Listed below are the effective electron masses of 14 crystals that contain titanium. The numbers come from calculations with PBEsol+U as the method and the unnamed code as the code. Mean atomic masses were worked out from the formulas and do not depend on the method of calculation.

```
crystal	structure	mean atomic mass (u)	electron mass (mₑ)
TiSnPb2O6	Fm-3m	68	0.281
Ba2TiSnO6	P4/mmm	54	0.309
HfTiPb2O6	P4mm	74	0.310
ZrTiPb2O6	Pmm2	65	0.315
BaSrZrTiO6	F-43m	46	0.619
BaSrHfTiO6	Pmmm	55	0.655
BaCaTi2O6	Fm-3m	37	0.679
MgTiGeSnO6	R3	36	0.682
ZrTi3O8	C222	30	0.729
TiSiO4	Cmmm	23	0.894
NaLuTi2O6	Amm2	39	1.411
KLuTi2O6	Amm2	41	1.540
RbLuTi2O6	Amm2	45	1.636
TiSiO4	F-43m	23	3.350
```

As a rule, where the effective electron mass is larger, the mean atomic mass is lower. The effective electron mass of RbLuTi2O6 is larger than that of MgTiGeSnO6, 1.636 mₑ compared with 0.682 mₑ, and still its mean atomic mass is higher: 45 u for RbLuTi2O6, 36 u for MgTiGeSnO6. The comparison of KLuTi2O6 with ZrTi3O8 shows yet another exception of the same kind. With 1.540 mₑ, KLuTi2O6 has the larger effective electron mass (against 0.729 mₑ for ZrTi3O8), and still its mean atomic mass, 41 u, is higher than the 30 u obtained for ZrTi3O8. For NaLuTi2O6 1.411 mₑ, KLuTi2O6 1.540 mₑ, RbLuTi2O6 1.636 mₑ, each step down the group brings an increase in effective electron mass.